Computed values of change in volume per atom and substitution energy for gallium-doped crystals

The table lists the change in volume per atom and substitution energy of 10 gallium-doped crystals, as calculated with PBE in the unnamed code.

<table>
<tr><th>crystal</th><th>crystal structure</th><th>defect</th><th>change in volume (%)</th><th>substitution energy (eV)</th></tr>
<tr><td>SiC</td><td>P6_3mc</td><td>Ga-doped, cell of 32 atoms</td><td>1.247</td><td>2.486</td></tr>
<tr><td>La2FeCoSi2</td><td>P-4m2</td><td>Ga-doped, cell of 24 atoms</td><td>0.716</td><td>0.963</td></tr>
<tr><td>AlPt</td><td>P2_13</td><td>Ga-doped, cell of 32 atoms</td><td>0.199</td><td>0.836</td></tr>
<tr><td>W3MoSi8</td><td>C2/m</td><td>Ga-doped, cell of 36 atoms</td><td>0.492</td><td>0.578</td></tr>
<tr><td>TiTaAl8</td><td>P2/m</td><td>Ga-doped, cell of 40 atoms</td><td>0.013</td><td>0.091</td></tr>
<tr><td>MgZn2O3</td><td>Cmc2_1</td><td>Ga-doped, cell of 24 atoms</td><td>1.114</td><td>0.081</td></tr>
<tr><td>ScHf3Al12</td><td>P4mm</td><td>Ga-doped, cell of 32 atoms</td><td>-0.047</td><td>0.045</td></tr>
<tr><td>Si4Ge5Sn</td><td>I-4m2</td><td>Ga-doped, cell of 30 atoms</td><td>0.570</td><td>-0.029</td></tr>
<tr><td>WMoSi2Ge2</td><td>Cmmm</td><td>Ga-doped, cell of 36 atoms</td><td>-0.027</td><td>-0.162</td></tr>
<tr><td>SiGeSnN4</td><td>P2_1/m</td><td>Ga-doped, cell of 28 atoms</td><td>-1.879</td><td>-0.330</td></tr>
</table>

The substitution energy is mostly higher where the change in volume per atom is larger. An exception is formed by Ga-doped MgZn2O3 and Ga-doped AlPt: the change in volume per atom of Ga-doped MgZn2O3 (1.114 %) is larger than that of Ga-doped AlPt (0.199 %), yet its substitution energy (0.081 eV) is lower than that of Ga-doped AlPt (0.836 eV).

For the 3 crystals that contain germanium, the substitution energy averages -0.174 eV, whereas the remaining crystals average 0.726 eV. The substitution energy ranges from -0.330 eV for Ga-doped SiGeSnN4 to 2.486 eV for Ga-doped SiC. The defects are taken as neutral, and their energies refer to atoms exchanged with the pure elements.